How point defects in crystals that contain rubidium compare in maximum gap near the Fermi level and maximum shift of a host atom

For 8 point defects in crystals that contain rubidium, we calculated the maximum gap near the Fermi level and maximum shift of a host atom with PBEsol, using GPAW, and gathered the results in the table.

```
crystal     crystal structure                                                                    defect  max. gap near the Fermi level (eV)  max. shift of a host atom (Å)
RbNbSe3                  Amm2                                              Nb vacancy, cell of 29 atoms                               0.377                           1.90
RbMgHBr2                 Pmmm                                          H interstitial, cell of 31 atoms                               3.277                           0.43
Rb2Te            antifluorite                                              Te vacancy, cell of 23 atoms                               1.336                           0.06
CsRbH2                   R-3m                                       Rb-on-Cs antisite, cell of 28 atoms                               2.309                           0.09
RbF                 rock salt                                          H interstitial, cell of 33 atoms                               2.792                           0.10
RbH                    I4/mmm  Rb interstitial, −2% biaxial strain in the (001) plane, cell of 33 atoms                               2.637                           0.66
CsRbGe2Br6                 Pm                                Ge vacancy (site 2 of 2), cell of 29 atoms                               1.649                           1.77
RbBr                rock salt                                         Br interstitial, cell of 33 atoms                               3.607                           0.34
```

Of all the crystals here, the Br interstitial in RbBr has the largest maximum gap near the Fermi level (3.607 eV) and the Nb vacancy in RbNbSe3 the smallest (0.377 eV). There is no clear trend linking maximum shift of a host atom and maximum gap near the Fermi level among these crystals. The 3 crystals that contain bromine have a mean maximum gap near the Fermi level of 2.844 eV, compared with 1.890 eV for the rest.